This table lists Young's modulus and transverse speed of sound for 16 crystals that contain manganese, all calculated with MACE-MPA-0 in MACE.

| crystal | structure | Young's modulus (GPa) | transverse speed of sound (km/s) |
|---|---|---|---|
| MnAg2SnS4 | I-42m | 36.1 | 1.704 |
| MgMnSe2 | R3m | 39.9 | 2.001 |
| MnCdO2 | R3m | 49.5 | 1.818 |
| MnSb4 | C2/m | 56.0 | 1.862 |
| MnCrS2 | Imm2 | 67.4 | 2.480 |
| Li2MnCoP2 | P-4m2 | 109.2 | 3.349 |
| MnAlIn2O6 | P-3m1 | 178.5 | 3.418 |
| Mn2Ni5 | Immm | 196.9 | 3.040 |
| MnFeNiPt | P4mm | 210.4 | 2.667 |
| Mn2Ni4PdPt | Pmmm | 223.0 | 2.868 |
| MnFeCoNi | P2/m | 227.6 | 3.293 |
| MnFe4Ni11 | Cm | 242.7 | 3.331 |
| MnFeNi5Pt | Immm | 253.1 | 3.073 |
| MnFe2Co2Ni7 | P2/m | 253.7 | 3.404 |
| MnCoNi2B2 | Fmm2 | 270.6 | 3.666 |
| MnFeB2 | Pmc2_1 | 378.9 | 4.791 |

- MnFeB2 has the highest Young's modulus here, 378.9 GPa. At the other end is MnAg2SnS4, with 36.1 GPa.
- In most cases, a crystal with a higher transverse speed of sound also has a higher Young's modulus.
- It doesn't hold for MnAlIn2O6 compared with MnFeNi5Pt. Its transverse speed of sound is higher (3.418 km/s against 3.073 km/s), yet its Young's modulus, at 178.5 GPa, is lower than that of MnFeNi5Pt, at 253.1 GPa.
- There's a further exception with Mn2Ni4PdPt and Li2MnCoP2. The transverse speed of sound of Li2MnCoP2 (3.349 km/s) is higher than that of Mn2Ni4PdPt (2.868 km/s), and yet the Young's modulus of Li2MnCoP2, 109.2 GPa, is lower than that of Mn2Ni4PdPt, 223.0 GPa.
- Take the 6 crystals that contain iron: mean Young's modulus 261.1 GPa. The others: mean Young's modulus 122.7 GPa.
- Li2MnCoP2 and MnFe2Co2Ni7 have nearly the same transverse speed of sound, 3.349 km/s and 3.404 km/s, but their Young's modulus differs clearly: 109.2 GPa against 253.7 GPa.